This table covers 9 crystals that contain magnesium. For each, it gives the minimum direct gap and effective electron mass. We calculated them with LDA in CP2K.

| crystal | structure | minimum direct gap (eV) | electron mass (mₑ) |
|---|---|---|---|
| MgHgS2 | R3m | 0.6 | 0.08 |
| MgCd3HgS5 | R3m | 0.5 | 0.08 |
| MgCd2S3 | P6_3mc | 1.4 | 0.15 |
| MgZn2CdO4 | P3m1 | 0.5 | 0.15 |
| Mg4Te2SeS | P-42m | 1.8 | 0.19 |
| MgZnO2 | R3m | 1.6 | 0.23 |
| MgSn5O6 | P4mm | 1.3 | 0.35 |
| MgH2O2 | P-3m1 | 4.5 | 0.41 |
| MgSe2 | Pa-3 | 1.7 | 0.58 |

The mean effective electron mass is 0.12 mₑ for the 4 crystals that contain sulfur. It is 0.34 mₑ for the remaining ones. The minimum direct gap tends to follow the effective electron mass. When the effective electron mass is larger, the minimum direct gap is mostly larger. An exception is MgSn5O6. Its effective electron mass of 0.35 mₑ is larger than the 0.19 mₑ of Mg4Te2SeS. Its minimum direct gap of 1.3 eV is smaller than the 1.8 eV of Mg4Te2SeS.